Calculated elastic constant C11 and longitudinal speed of sound of crystals that contain germanium

This table contains 14 crystals that contain germanium. Their elastic constant C11 and longitudinal speed of sound were computed in UPET 0.3.1 with PET-OMAD-S.

| crystal | structure | C11 (GPa) | longitudinal speed of sound (km/s) |
|---|---|---|---|
| GeSn2Pb4C | P3m1 | 45.51 | 2.5 |
| KGeSb | P6_3mc | 48.12 | 3.4 |
| Ge4SnPb3 | I-42m | 55.90 | 3.0 |
| Ba3GeSe4 | P4/mmm | 68.91 | 3.7 |
| MgGeSe3 | R-3 | 103.31 | 4.2 |
| Ge2SeS3 | R-3m | 109.88 | 4.8 |
| SiGe9 | R3m | 127.32 | 4.9 |
| GeSn4C3 | P-43m | 147.15 | 5.1 |
| Hf2Si4Ge3C3 | P3m1 | 149.96 | 5.1 |
| GeSn4C3 | P-4m2 | 161.54 | 5.0 |
| CaCo2Ge2 | I4/mmm | 185.78 | 5.4 |
| NbGe2 | I4/mmm | 205.80 | 5.7 |
| TaSiGe | P4/nmm | 232.93 | 5.3 |
| Ge3Sn3N8 | R-3m | 392.96 | 7.2 |

A tendency is seen for the elastic constant C11 to rise with the longitudinal speed of sound: a higher longitudinal speed of sound mostly goes with a higher elastic constant C11. Against the trend, a higher longitudinal speed of sound is found for GeSn4C3 (P-43m) than for GeSn4C3 (P-4m2) (5.1 km/s and 5.0 km/s), whereas the elastic constant C11 of GeSn4C3 (P-43m) is lower: 147.15 GPa, compared with 161.54 GPa. Of all entries, Ge3Sn3N8 has the highest longitudinal speed of sound, at 7.2 km/s, while GeSn2Pb4C has the lowest, at 2.5 km/s.